Exercise: mean nearest-neighbour distance and minimum direct gap across crystals of space group I4/m

In this exercise we work with 19 crystals of space group I4/m, whose mean nearest-neighbour distance and minimum direct gap were computed at the PBEsol level in the unnamed code.

```
crystal    mean nearest-neighbour distance (Å)  minimum direct gap (eV)
TiO2                                    1.8421                     2.31
SnO2                                    1.9778                     0.75
Ca2ZrTiO6                               2.0554                     2.91
Sr2CaMoO6                               2.0763                     2.42
Sr2TiSnO6                               2.0887                     3.10
Sr2HfTiO6                               2.0950                     2.81
Sr2ZrTiO6                               2.0963                     2.74
Ba2AgSbO6                               2.1465                     0.98
LaTaPb2O6                               2.1525                     1.81
Sr2PtTeO6                               2.1537                     0.25
Sr2HfSnO6                               2.1639                     4.19
Sr2ZrHfO6                               2.1756                     3.90
Sr2ZrPbO6                               2.1836                     2.41
Ba2ZrPbO6                               2.2281                     2.22
ThIn4C4                                 2.2701                     0.61
Ba4MgO5                                 2.4082                     2.19
Ba4CdO5                                 2.5296                     2.11
Ba4CaO5                                 2.5429                     2.04
Sr5TeSe4                                3.0765                     2.26
```

For this set, knowing minimum direct gap tells us little about mean nearest-neighbour distance. For Ba2ZrPbO6 the minimum direct gap is 2.22 eV, for Sr5TeSe4 it is 2.26 eV, nearly equal. Their mean nearest-neighbour distance, however, is 2.2281 Å and 3.0765 Å respectively.